### Ionisation energy and surface energy for a set of films with (010) faces

The table lists ionisation energy and surface energy for 10 films with (010) faces, calculated with PBEsol in VASP.

| crystal | crystal structure | film | ionisation energy (eV) | surface energy (J/m²) |
|---|---|---|---|---|
| YScN2(010) | C2/m | 6.6 Å | 3.1 | 2.3 |
| HfSiO4(010) | Cmmm | 16.3 Å | 7.1 | 1.4 |
| OsSbSe(010) | P2_1/c | 6.3 Å | 4.8 | 1.3 |
| Y2Sc3N5(010) | Immm | 7.0 Å | 3.3 | 1.2 |
| ZrTiO4(010) | Pc | 9.9 Å | 7.6 | 0.9 |
| CaAgSb(010) | Pnma | 4.6 Å | 4.0 | 0.8 |
| Al2Ga3As5(010) | Cm | 4.0 Å | 5.4 | 0.6 |
| SrCaCd4Sb4(010) | C2/m | 7.0 Å | 4.1 | 0.6 |
| BaH2(010) | Pnma | 4.1 Å | 4.1 | 0.5 |
| RbCuBr3(010) | Pbcn | 6.1 Å | 4.9 | 0.1 |

The highest ionisation energy in the table belongs to ZrTiO4(010) (7.6 eV), the lowest to YScN2(010) (3.1 eV). Sorting the entries by surface energy does not produce any clear trend in ionisation energy.